# Density, formation energy and mean nearest-neighbour distance for a set of crystals of space group I-4m2

The table below gives the calculated density, formation energy and mean nearest-neighbour distance of 11 crystals of space group I-4m2, obtained with PET-OMAD-S in UPET. The mean atomic mass column is derived from the formula and is not a result of the runs.

```
crystal      density (g/cm³)  mean atomic mass (u)  formation energy (eV/atom)  mean nearest-neighbour distance (Å)
GeBiSbTe4               6.92                   131                       -0.03                               2.9792
SnPbSeS                 6.95                   109                       -0.49                               2.9055
SnAs2Te4                6.38                   111                        0.03                               2.8739
Sc2GeTe2Se2             5.34                    82                       -0.99                               2.7689
SrZnPdGe2               6.98                    81                       -0.59                               2.6842
Ga2InSb3                5.63                   103                       -0.10                               2.6831
Cd4PbSeS4               5.27                    86                       -0.54                               2.5720
Al3Sb2P                 3.80                    59                       -0.22                               2.5342
YSc2AlN4                4.75                    33                       -1.66                               2.1735
Si5C                    2.58                    25                        0.19                               2.1588
Ta3NbSi4C8              7.19                    53                        0.15                               1.9564
```

GeBiSbTe4 has the largest mean nearest-neighbour distance in the table (2.9792 Å), and Ta3NbSi4C8 the smallest mean nearest-neighbour distance (1.9564 Å). In most cases a crystal with a higher mean atomic mass also has a larger mean nearest-neighbour distance. The tendency does not hold for Ga2InSb3 against Sc2GeTe2Se2: the mean atomic mass is higher for Ga2InSb3 (103 u against 82 u), whereas its mean nearest-neighbour distance is smaller (2.6831 Å against 2.7689 Å).